Table of maximum gap near the Fermi level and maximum atomic spin moment for 12 point defects in crystals that contain magnesium. The calculations were done in GPAW 26.7.0 with LDA. Before these calculations, all structures had been relaxed with r2SCAN.

| crystal | crystal structure | defect | max. gap near the Fermi level (eV) | max. spin moment of an atom (μB) |
|---|---|---|---|---|
| MgZn2Te3 | P3m1 | Zn vacancy (site 4 of 4), cell of 35 atoms | 0.90 | 0.0 |
| MgO2 | Pa-3 | Lu-doped, cell of 48 atoms | 2.69 | 0.1 |
| MgScGaO4 | R3m | Ag-doped, cell of 28 atoms | 1.58 | 0.4 |
| MgTe | wurtzite | Ge-doped, cell of 36 atoms | 1.20 | 0.3 |
| Mg2Cd3Se5 | I-4m2 | Bi-doped, cell of 50 atoms | 0.45 | 0.2 |
| MgS | wurtzite | Mg vacancy, cell of 35 atoms | 2.83 | 0.2 |
| MgTiO3 | R-3 | 25% Nb | 3.28 | 0.3 |
| Mg2Sn3O8 | P6_3mc | Mg vacancy (4-fold site), cell of 25 atoms | 1.98 | 0.4 |
| Mg2SeS | R3m | Sb-doped, cell of 28 atoms | 1.24 | 0.2 |
| MgSe | R3m | far pair of P dopants, cell of 24 atoms | 1.93 | 0.2 |
| Mg2GeO4 | spinel | B-doped, cell of 56 atoms | 3.05 | 0.1 |
| Mg4ZnCdO6 | P2/m | Mg vacancy (site 2 of 2), cell of 23 atoms | 2.29 | 0.2 |

Of all crystals in the table, MgTiO3 with 25% Nb has the largest maximum gap near the Fermi level (3.28 eV) and Bi-doped Mg2Cd3Se5 the smallest maximum gap near the Fermi level (0.45 eV). Knowing the maximum gap near the Fermi level here doesn't tell you much about the maximum atomic spin moment. On average, the maximum gap near the Fermi level is 2.48 eV for the 6 crystals that contain oxygen and 1.43 eV for the others.